## Computed formation energy and lattice parameter a of crystals of space group P4/nmm that contain arsenic

Calculations with SevenNet-l3i5 in SevenNet gave the formation energy and lattice parameter a for 11 crystals of space group P4/nmm that contain arsenic, which are tabulated below.

| crystal | formation energy (eV/atom) | a (Å) |
|---|---|---|
| SrPd2As2 | -0.7884 | 4.481 |
| LiCoAs | -0.5280 | 3.745 |
| NaFeAs | -0.3156 | 3.942 |
| MgCuAs | -0.3586 | 3.981 |
| ZrAgSiAs | -0.5256 | 3.798 |
| ThAsSe | -1.4320 | 4.145 |
| Fe2As | -0.1421 | 3.615 |
| MnFeAs | -0.2024 | 3.720 |
| SrNi2As2 | -0.6692 | 4.259 |
| SrPt2As2 | -0.7835 | 4.509 |
| ZrCuSiAs | -0.6129 | 3.680 |

In general, a higher formation energy went together with a smaller lattice parameter a, although not in every case. Against this tendency, the formation energy of NaFeAs (-0.3156 eV/atom) exceeded that of ZrCuSiAs (-0.6129 eV/atom), while the lattice parameter a of NaFeAs, at 3.942 Å, was larger than that of ZrCuSiAs, at 3.680 Å. In the series SrNi2As2 4.259 Å, SrPd2As2 4.481 Å, SrPt2As2 4.509 Å, where only one element changed down its group, the lattice parameter a grew with each step.